**Calculated minimum direct gaps of crystals of space group R3m**

The minimum direct gaps shown here for 9 crystals of space group R3m are calculated values. VASP 6.6.1 was used, with G0W0@PBEsol as the method. The calculations were done on structures that had previously been relaxed with r2SCAN. The mean atomic mass is derived from the formula of each crystal rather than calculated.

\begin{tabular}{lrr}
\hline
crystal & mean atomic mass (u) & minimum direct gap (eV) \\
\hline
MgHgS2 & 72.3 & 1.46 \\
KNO3 & 20.2 & 7.05 \\
NaNbO3 & 32.8 & 4.94 \\
Al2In3P5 & 55.3 & 1.82 \\
Al3GaAs3P & 50.8 & 2.27 \\
MgHgTe2 & 120.0 & 0.75 \\
RbClO3 & 33.8 & 8.67 \\
GaAlAs2 & 61.6 & 1.70 \\
Al3GaSbAs3 & 62.1 & 1.14 \\
\hline
\end{tabular}

Among the listed crystals, the minimum direct gap is largest for RbClO3, at 8.67 eV, and smallest for MgHgTe2, at 0.75 eV. In general, the mean atomic mass is lower where the minimum direct gap is larger. An exception is found for MgHgS2 and Al3GaSbAs3: the minimum direct gap of MgHgS2 is larger (1.46 eV against 1.14 eV), yet its mean atomic mass is higher (72.3 u against 62.1 u). Averaged over the 3 crystals that contain oxygen, the minimum direct gap is 6.89 eV. For the remaining crystals, the average is 1.52 eV.